Crystals that contain lithium compared by density and longitudinal speed of sound

Each row of the table belongs to one of 13 crystals that contain lithium and shows its density and longitudinal speed of sound, as SevenNet calculates them with SevenNet-0+D3(BJ).

```
crystal,density (g/cm³),longitudinal speed of sound (km/s)
Li2HgGeO4 (C222_1),5.7,4.1
KNa4LiSb2 (R-3m),2.8,3.4
Li3PSe4 (I-42m),3.5,3.1
Li2SnO3 (Cmc2_1),4.2,4.9
LiNbO3 (R3c),4.6,6.1
NaLiMn2O4 (Pmm2),4.1,6.0
NaLi3Ta2Nb2O12 (Cm),4.4,4.5
SrLi3InTe4 (P-43m),4.1,3.0
Li8SiGeO8 (Amm2),2.8,7.3
LiBS2 (I-42d),2.3,6.3
LiTi2BiO6 (P4/mmm),5.9,6.9
Li6PIO5 (F-43m),3.1,5.8
LiBiO3 (R-3),7.0,3.8
```

The lowest longitudinal speed of sound belongs to SrLi3InTe4 (3.0 km/s), the highest longitudinal speed of sound to Li8SiGeO8 (7.3 km/s). We find no clear pattern between the longitudinal speed of sound and the density in these crystals. Splitting the table, we find a mean longitudinal speed of sound of 5.5 km/s for the 9 crystals that contain oxygen and of 4.0 km/s for all others.

Calculations of this kind do not show whether all of these crystals can be made, and some of them exist only on paper.